This page collects 9 films that contain zinc together with their band gap, electron affinity and ionisation energy, which we calculated with HSE06 using VASP 6.6.1. The crystal structures used here had been relaxed beforehand with PBEsol.

| crystal | crystal structure | film | band gap (eV) | electron affinity (eV) | ionisation energy (eV) |
|---|---|---|---|---|---|
| InGaZnO4(11-20) | R3m | 8.3 Å | 3.0 | 4.200 | 7.197 |
| Mg3ZnO4(11-20) | R-3m | 6.0 Å | 2.9 | 2.867 | 5.802 |
| MgZnSe2(11-20) | P3m1 | 8.2 Å | 3.5 | 3.220 | 6.689 |
| Mg2ZnCdO4(11-20) | P3m1 | 5.0 Å | 3.3 | 3.335 | 6.622 |
| ZnCd2Te3(100) | I-4m2 | 9.0 Å | 2.3 | 3.350 | 5.698 |
| MgZn2Te3(100) | – | 11 Å, Te at the surface | 2.8 | 3.077 | 5.902 |
| ZnBe3Se2S2(11-20) | R3m | 7.2 Å | 3.5 | 3.032 | 6.578 |
| MgZnO2(11-20) | P3m1 | 4.9 Å | 3.9 | 2.962 | 6.820 |
| ZnCdTe2(11-20) | P3m1 | 6.6 Å | 2.7 | 3.214 | 5.946 |

Sorting the table by band gap shows the ionisation energy mostly rising with it, so crystals with a larger band gap usually have a higher ionisation energy. The tendency does not hold for ZnBe3Se2S2(11-20) and InGaZnO4(11-20). Although the band gap of ZnBe3Se2S2(11-20) is larger (3.5 eV against 3.0 eV), its ionisation energy is lower than that of InGaZnO4(11-20) (6.578 eV against 7.197 eV). If we separate out the 3 crystals that contain tellurium, their mean band gap is 2.6 eV, against 3.4 eV for the remainder of the table.